For 9 crystals that contain sulfur we collect here the mean nearest-neighbour distance, band gap and density, obtained from calculations with PBEsol in Quantum ESPRESSO. The mean atomic mass is not a result of the calculations. It follows directly from the chemical formula.

| crystal | mean nearest-neighbour distance (Å) | band gap (eV) | mean atomic mass (u) | density (g/cm³) |
|---|---|---|---|---|
| CdPb3Te2S2 (Cmm2) | 2.902 | 0.00 | 132 | 7.73 |
| Cd4Te3S (Pm-3m) | 2.940 | 0.00 | 108 | 7.06 |
| GePb2S3 (P-3m1) | 2.825 | 0.00 | 97 | 6.92 |
| TiSnPb2S6 (Amm2) | 2.412 | 1.01 | 77 | 4.72 |
| ZrHfS4 (Cmmm) | 2.504 | 0.24 | 66 | 4.91 |
| ZrS (P4/nmm) | 2.590 | 0.00 | 62 | 5.93 |
| MgCd2S3 (P3m1) | 2.485 | 1.47 | 58 | 3.97 |
| Y2Nb2SeSN4 (P3m1) | 2.197 | 0.00 | 53 | 5.91 |
| Nb2S5 (I4/mmm) | 2.314 | 0.00 | 49 | 2.44 |

As a rule, crystals with a higher mean atomic mass also tend to have a larger mean nearest-neighbour distance, though the tendency is not strict. A counterexample is provided by TiSnPb2S6 and ZrS. With a mean atomic mass of 77 u, TiSnPb2S6 lies above ZrS at 62 u, but its mean nearest-neighbour distance, at 2.412 Å, is smaller than the 2.590 Å found for ZrS. Of the crystals in the table, Cd4Te3S has the largest mean nearest-neighbour distance, at 2.940 Å, and Y2Nb2SeSN4 the smallest, at 2.197 Å.